The table below lists the minimum optical phonon frequency and mean nearest-neighbour distance of 10 crystals that contain magnesium, as calculated with PET-MAD-S 1.6 in UPET. The column for mean atomic mass requires no calculation, since it is determined by the formula.

```
crystal	structure	min. optical phonon at Γ (cm⁻¹)	mean atomic mass (u)	mean nearest-neighbour distance (Å)
SrMgF4	Pmn2_1	-145.08	31	2.1218
MgAu4S6	R-3m	-60.92	91	2.4319
Mg2MoC2F	P-6m2	18.24	31	2.0148
NaMgGa8	C2/m	34.44	61	2.6247
Mg3Be2Se4S	I-4m2	51.84	44	2.3897
MgCuSe2	P-6m2	59.69	61	2.5309
MgScS2I	I-4m2	60.27	52	2.5653
LiMgSb	half-Heusler	131.50	51	2.7451
MgCuSb	half-Heusler	165.12	70	2.6762
MgB2	P6/mmm	325.60	15	2.0026
```

The largest mean nearest-neighbour distance in the table belongs to LiMgSb (2.7451 Å), the smallest to MgB2 (2.0026 Å). Crystals with a higher mean atomic mass tend to have a larger mean nearest-neighbour distance as well, although the relation is not strict. MgAu4S6 and LiMgSb form an exception: the higher mean atomic mass belongs to MgAu4S6 (91 u, compared with 51 u), whereas its mean nearest-neighbour distance (2.4319 Å) is smaller than that of LiMgSb (2.7451 Å).

Any negative entry in the table of phonon frequencies should be read as an imaginary frequency. Such a value indicates that the structure, as given, is not stable.